# Crystals of space group Cm that contain sulfur: transverse speed of sound and minimum optical phonon frequency

We ran Stillinger-Weber calculations in LAMMPS 22 Jul 2025 for 7 crystals of space group Cm that contain sulfur. The table shows the resulting transverse speed of sound and minimum optical phonon frequency.

```
crystal      transverse speed of sound (km/s)  min. optical phonon at Γ (cm⁻¹)
Hg5SeS4                                 1.714                             53.1
Zn4Hg4Se3S5                             1.997                             43.2
Cd6SeS5                                 2.816                             82.5
Zn2HgSeS2                               2.230                             77.7
Cd3HgTeS3                               2.260                             59.8
ZnCd5SeS5                               2.821                             82.9
Zn4TeSe2S                               2.560                             78.8
```

The transverse speed of sound is highest for ZnCd5SeS5 (2.821 km/s) and lowest for Hg5SeS4 (1.714 km/s). Crystals with a higher transverse speed of sound tend to have a higher minimum optical phonon frequency as well. Take Zn4Hg4Se3S5 and Hg5SeS4. The transverse speed of sound of Zn4Hg4Se3S5 is higher (1.997 km/s vs. 1.714 km/s), but its minimum optical phonon frequency is lower (43.2 cm⁻¹ vs. 53.1 cm⁻¹). This goes against the trend.